For each of 15 crystals that contain phosphorus, bulk modulus, Fermi velocity and Poisson's ratio are given. These were obtained with PBEsol, run in the unnamed plane-wave code.

```
crystal              bulk modulus (GPa)  mean Fermi velocity (×10⁵ m/s)  Poisson's ratio
NbVPC (R3m)                         227                            3.50            0.287
Mo2SiP (P-6m2)                      225                            4.44            0.256
AlInP2 (P-6m2)                       74                            3.72            0.398
In2SbP (R-3m)                        66                            8.10            0.340
HfTiPC (P4/mmm)                     180                            5.81            0.226
TiP (rock salt)                     148                            5.26            0.250
Mo2SbP (P-6m2)                      192                            4.72            0.270
Ta2BP (R-3m)                        222                            4.51            0.251
Ta2AsP (P-6m2)                      201                            3.23            0.241
In2AsP (P-4m2)                       60                            9.48            0.296
Al2AsP (R-3m)                        99                            7.18            0.288
VWPC (R3m)                          243                            3.52            0.300
AlGaPN (R3m)                        116                            5.42            0.282
Co2P (antifluorite)                 248                            4.98            0.296
NbAlPC (P3m1)                       138                            5.35            0.343
```

Where the bulk modulus is higher, the Fermi velocity is usually lower. Compare HfTiPC (bulk modulus 180 GPa, Fermi velocity 5.81 ×10⁵ m/s) with AlInP2 (bulk modulus 74 GPa, Fermi velocity 3.72 ×10⁵ m/s). HfTiPC has the higher bulk modulus, yet the higher Fermi velocity. At 9.48 ×10⁵ m/s, the Fermi velocity of In2AsP is the highest in the table. The lowest is that of Ta2AsP, at 3.23 ×10⁵ m/s.